# Shear modulus, transverse speed of sound, Poisson's ratio and longitudinal speed of sound in a set of crystals of two elements

The 17 crystals of two elements in the table below are compared by their shear modulus, transverse speed of sound, Poisson's ratio and longitudinal speed of sound, which were computed with VASP at the TPSS level.

| crystal | shear modulus (GPa) | transverse speed of sound (km/s) | Poisson's ratio | longitudinal speed of sound (km/s) |
|---|---|---|---|---|
| AlN (NiAs type) | 182 | 6.763 | 0.204 | 11.091 |
| AlN (zinc blende) | 121 | 6.130 | 0.249 | 10.598 |
| GaP (zinc blende) | 53 | 3.604 | 0.228 | 6.071 |
| AlP (zinc blende) | 48 | 4.557 | 0.263 | 8.037 |
| GaAs (zinc blende) | 42 | 2.850 | 0.231 | 4.818 |
| AlAs (zinc blende) | 41 | 3.352 | 0.257 | 5.863 |
| InP (zinc blende) | 31 | 2.587 | 0.281 | 4.689 |
| AlSb (zinc blende) | 30 | 2.675 | 0.260 | 4.698 |
| SnSe (rock salt) | 29 | 2.198 | 0.266 | 3.892 |
| SnTe (rock salt) | 28 | 2.102 | 0.231 | 3.554 |
| InAs (zinc blende) | 25 | 2.152 | 0.287 | 3.941 |
| CdSe (zinc blende) | 15 | 1.663 | 0.381 | 3.792 |
| NaCl (rock salt) | 14 | 2.550 | 0.234 | 4.327 |
| BaCl2 (fluorite) | 12 | 1.890 | 0.315 | 3.639 |
| NaBr (rock salt) | 11 | 1.891 | 0.242 | 3.241 |
| BaI2 (fluorite) | 8 | 1.301 | 0.326 | 2.561 |
| KI (rock salt) | 5 | 1.347 | 0.264 | 2.376 |

Crystals with a higher shear modulus tend to have a higher transverse speed of sound as well, although this is a general tendency and not a strict rule. An example that breaks the trend is SnTe, whose shear modulus of 28 GPa is higher than the 14 GPa of NaCl, but whose transverse speed of sound of 2.102 km/s is lower than the 2.550 km/s of NaCl. Of all the crystals in the table, AlN (NiAs type) has the highest shear modulus at 182 GPa, while KI has the lowest shear modulus at 5 GPa.